**Longitudinal speed of sound, transverse speed of sound and entropy at 298 K of crystals of space group R3m**

Here are the calculated longitudinal speed of sound, transverse speed of sound and entropy at 298 K of 11 crystals of space group R3m. Method: PET-OMAD-S, run in UPET.

```
crystal	longitudinal speed of sound (km/s)	transverse speed of sound (km/s)	entropy at 298 K (J/(K·mol of atoms))
Al4SbAs2P	5.52	3.04	27.7
Al3InSb4	4.24	2.37	35.6
MgGeN2	7.19	3.88	15.2
MgHgS2	3.92	1.74	35.1
Si7Sn	6.58	3.61	23.2
NiS	6.30	3.31	25.3
InAlSb2	3.99	2.22	38.1
MgZnSe2	4.29	2.12	35.0
AlBAsN	7.87	4.54	14.4
ZnCdTe2	3.38	1.77	43.9
In2SbP	3.84	2.01	38.8
```

The longitudinal speed of sound is highest for AlBAsN, with 7.87 km/s, and lowest for ZnCdTe2, with 3.38 km/s. Where the longitudinal speed of sound is higher, the entropy at 298 K is usually lower. Not all crystals follow this. Al3InSb4 has a higher longitudinal speed of sound than MgHgS2, 4.24 km/s against 3.92 km/s. Its entropy at 298 K, 35.6 J/(K·mol of atoms), is still higher than the 35.1 J/(K·mol of atoms) of MgHgS2. Crystals that contain indium (3 of them) average 4.02 km/s in longitudinal speed of sound, the rest 5.63 km/s.